For 15 crystals that contain tin, we calculated maximum atomic spin moment, volume per atom and formation energy with PBE+U, using VASP. The results are given in the following table.

```
crystal      structure  max. spin moment of an atom (μB)  volume per atom (Å³)  formation energy (eV/atom)
V6SnPb2O18         R3m                              0.00                 13.17                      -2.180
LiV2SnF9          C2/c                              1.91                 13.99                      -3.044
Ca2CoSn2O7     P-42_1m                              2.67                 16.29                      -2.235
Co2Sn3O8          R-3m                              2.67                 13.29                      -1.440
MgCo3Sn4O12       Im-3                              2.69                 11.78                      -1.804
MgCo2SnO6         Amm2                              2.90                 11.56                      -1.657
Mn4Sn4O13        F-43m                              3.13                 11.74                      -1.724
MnFe3SnO7         P6_3                              3.73                 12.10                      -1.647
Li3Fe2SnO6         P-1                              4.02                 10.03                      -1.976
Mn3Fe4SnO12       C2/m                              4.28                 10.73                      -1.730
MnSn2Pb2O8      P2_1/m                              4.52                 15.61                      -1.624
EuV6Sn6         P6/mmm                              6.67                 19.10                      -0.134
NaEuSn          P6_3mc                              6.78                 31.99                      -0.345
Eu4CoSn          F-43m                              6.86                 31.84                      -0.103
Gd5Zn2Sn        I4/mcm                              7.08                 27.48                      -0.365
```

When the crystals are compared pairwise, the one with the larger maximum atomic spin moment mostly has the higher formation energy too. Against this trend, Li3Fe2SnO6 has a larger maximum atomic spin moment than Co2Sn3O8 (4.02 μB versus 2.67 μB), and still the formation energy of Li3Fe2SnO6 is lower: -1.976 eV/atom against -1.440 eV/atom.